**Crystals of space group Immm: densities of states near the Fermi level**

The table below lists the densities of states near the Fermi level of 14 crystals of space group Immm, calculated with LDA in VASP. All calculations used structures previously relaxed at the PBEsol level. The mean atomic mass was not a result of the calculations. It followed from the chemical formula.

```
crystal     DOS within 0.2 eV of the Fermi level (states/eV per atom)  mean atomic mass (u)
Ga3RuC4                                                         0.176                    45
Zr4HfN5                                                         0.302                    61
Ta2NbC3                                                         0.316                    82
Sc3RuC4                                                         0.362                    35
HfTi4N5                                                         0.398                    44
InAgAu2Sn2                                                      0.419                   142
Ti2VCN2                                                         0.455                    31
CoW2B2                                                          0.477                    90
NbPSe                                                           0.478                    68
Al2GaAs3                                                        0.482                    58
WMo3                                                            0.573                   118
Mn2ZnS3                                                         0.596                    45
NbPS                                                            0.618                    52
HfV4N5                                                          0.677                    45
```

Sorting the entries by density of states near the Fermi level did not bring any order into the mean atomic mass. The mean density of states near the Fermi level was 0.327 states/eV per atom among the 4 crystals that contain carbon and 0.502 states/eV per atom among the rest. The upper end of the density of states near the Fermi level range was 0.677 states/eV per atom, for HfV4N5. The lower end was 0.176 states/eV per atom, for Ga3RuC4.